### Comparison of point defects in crystals that contain antimony by change in volume per atom and distance to the site's neighbours

For 10 point defects in crystals that contain antimony, the table gives the change in volume per atom and distance to the site's neighbours. These are calculated values, obtained with PBE+D3(BJ) in the unnamed code.

<table>
<tr><th>crystal</th><th>crystal structure</th><th>defect</th><th>change in volume (%)</th><th>mean distance to neighbours (Å)</th></tr>
<tr><td>Bi2Sb2Te5S</td><td>Pm</td><td>Cl-doped, cell of 40 atoms</td><td>0.64</td><td>2.99</td></tr>
<tr><td>Sb2Te2Se</td><td>R-3m</td><td>3.85% Ti</td><td>0.21</td><td>2.73</td></tr>
<tr><td>InSbTe2S</td><td>R3m</td><td>Bi-doped, cell of 35 atoms</td><td>0.20</td><td>3.12</td></tr>
<tr><td>Sb4P3Cl3</td><td>Pm</td><td>16.7% S</td><td>−0.11</td><td>2.54</td></tr>
<tr><td>Sb2S3</td><td>R-3m</td><td>12.5% Pb, −0.5% biaxial strain in the (0001) plane</td><td>−0.60</td><td>2.88</td></tr>
<tr><td>SnSbPS6</td><td>R3</td><td>In-doped, cell of 36 atoms</td><td>−0.93</td><td>2.67</td></tr>
<tr><td>Sb2Se3</td><td>Pnma</td><td>P-doped, cell of 40 atoms</td><td>−0.97</td><td>2.56</td></tr>
<tr><td>Bi3SbTe6</td><td>R3m</td><td>16.7% Sn</td><td>−1.37</td><td>3.10</td></tr>
<tr><td>Sb4As3Br3</td><td>C2/m</td><td>Se-doped, cell of 30 atoms</td><td>−1.57</td><td>3.06</td></tr>
<tr><td>BiSbTe2Se</td><td>R3m</td><td>25% As</td><td>−1.79</td><td>2.98</td></tr>
</table>

At 0.64 %, Cl-doped Bi2Sb2Te5S tops the table in change in volume per atom, while BiSbTe2Se with 25% As sits at the bottom with −1.79 %. Knowing the change in volume per atom of a crystal here tells you little about its distance to the site's neighbours, because the two do not track each other in any clear way. Averaged over the 4 crystals that contain sulfur, the change in volume per atom is −0.17 %, compared with −0.93 % for the rest.